Density of states near the Fermi level and net spin moment per atom of crystals that contain copper

The table below lists the density of states near the Fermi level and net spin moment per atom of 9 crystals that contain copper, calculated with PBE+U in GPAW 26.7.0. Before these calculations, the structures had been relaxed with a different method, PBEsol. The formula alone determines the mean atomic mass, so that column is not a result of the calculations.

| crystal | mean atomic mass (u) | DOS within 0.2 eV of the Fermi level (states/eV per atom) | net moment per atom (μB) |
|---|---|---|---|
| Li2FeCuO4 (I-4m2) | 24.7 | 0.18 | 0.667 |
| BeCu3O4 (P3m1) | 33.0 | 0.71 | 0.000 |
| Sr2FeCuO6 (Fm-3m) | 39.1 | 0.48 | 0.400 |
| Sr2CuSbO6 (Fm-3m) | 45.7 | 0.35 | 0.000 |
| NiCu2WO6 (R3) | 46.6 | 0.32 | 0.400 |
| TlCuF4 (R-3m) | 57.3 | 0.56 | 0.108 |
| ZnCu2PbO4 (P-3m1) | 58.0 | 0.86 | 0.000 |
| Ba2CuWO6 (Fm-3m) | 61.8 | 0.19 | 0.100 |
| VCuTeO (P4/nmm) | 64.5 | 0.26 | 0.522 |

Where the density of states near the Fermi level is higher, the net spin moment per atom is usually smaller. Not every pair follows this. For Sr2FeCuO6 and Ba2CuWO6 the density of states near the Fermi level is 0.48 states/eV per atom and 0.19 states/eV per atom, and the net spin moment per atom is 0.400 μB and 0.100 μB, so Sr2FeCuO6 has the higher density of states near the Fermi level but the larger net spin moment per atom.